**Results for oxygen vacancies in crystals that contain oxygen, defect formation energy, outward shift of the neighbours and maximum shift of a host atom**

Below are defect formation energy, outward shift of the neighbours and maximum shift of a host atom for 8 oxygen vacancies in crystals that contain oxygen. Every value comes from SevenNet-l3i5 calculations done in SevenNet 0.13.0.

| crystal | crystal structure | defect | defect formation energy (eV) | mean outward shift of neighbours (Å) | max. shift of a host atom (Å) |
|---|---|---|---|---|---|
| TaNbO5 | P2_1/m | O vacancy (site 4 of 4), cell of 27 atoms | 5.12 | 0.3 | 0.4 |
| ScAlO3 | R32 | O vacancy (next to 2 Al), cell of 39 atoms | 7.81 | 0.2 | 0.2 |
| Li4GeO4 | Cmcm | O vacancy (site 2 of 2), cell of 35 atoms | 4.45 | 0.1 | 0.3 |
| K2TaNbO6 | Cm | O vacancy (site 2 of 4), cell of 29 atoms | 5.36 | 0.1 | 0.2 |
| HfSnO4 | I4_1md | O vacancy (next to 2 Hf and 1 Sn), cell of 23 atoms | 4.61 | 0.0 | 0.7 |
| ZrSn3O8 | Immm | O vacancy (site 1 of 3), cell of 23 atoms | 4.55 | 0.0 | 0.2 |
| GaInO3 | R-3 | O vacancy, cell of 39 atoms | 3.91 | 0.0 | 0.5 |
| Na2AlGaO4 | Pc | O vacancy (site 4 of 4), cell of 31 atoms | 4.45 | −0.3 | 0.3 |

Looking down the outward shift of the neighbours column, the values run from −0.3 Å for the O vacancy in Na2AlGaO4 to 0.3 Å for the O vacancy in TaNbO5. On the whole, defect formation energy and outward shift of the neighbours rise together. Where the defect formation energy is higher, the outward shift of the neighbours is mostly larger too. Not every pair follows the tendency. The defect formation energy of the O vacancy in HfSnO4 is higher than that of the O vacancy in Li4GeO4 (4.61 eV versus 4.45 eV), while its outward shift of the neighbours of 0.0 Å is smaller than the 0.1 Å of the O vacancy in Li4GeO4. All defects are taken as neutral. Energies refer to atoms exchanged with the pure elements.